Crystals that contain rubidium: formation energy, band gap on the k-point mesh and maximum atomic spin moment from calculations

For 7 crystals that contain rubidium we calculated the formation energy, band gap on the k-point mesh and maximum atomic spin moment with PBE+U in VASP 6.6.1, and the table collects the results. Zero stands for any gap under 0.1 eV.

\begin{tabular}{lrrrr}
\hline
crystal & structure & formation energy (eV/atom) & gap on the k-point mesh (eV) & max. spin moment of an atom (μB) \\
\hline
RbAlCoF6 & Imma & -3.25 & 3.4 & 2.80 \\
RbKCo2F8 & Pmmn & -2.57 & 2.3 & 3.23 \\
Rb3CoNi2F9 & P6\_3/mmc & -2.65 & 3.5 & 2.77 \\
RbVZnF6 & Imma & -3.03 & 2.3 & 1.90 \\
Rb2LiVO4 & Cmc2\_1 & -2.38 & 4.0 & 0.00 \\
Rb2NaVO4 & P2\_1/m & -2.31 & 4.0 & 0.00 \\
RbFeW2O8 & P-3m1 & -2.09 & 2.8 & 4.37 \\
\hline
\end{tabular}

As a rough pattern, crystals with a larger maximum atomic spin moment tend to have a smaller band gap on the k-point mesh, though not every pair follows it. Not every pair fits. For RbAlCoF6 the maximum atomic spin moment is 2.80 μB and for RbVZnF6 it is 1.90 μB, so RbAlCoF6 is ahead there. Its band gap on the k-point mesh, however, is larger: 3.4 eV for RbAlCoF6, 2.3 eV for RbVZnF6.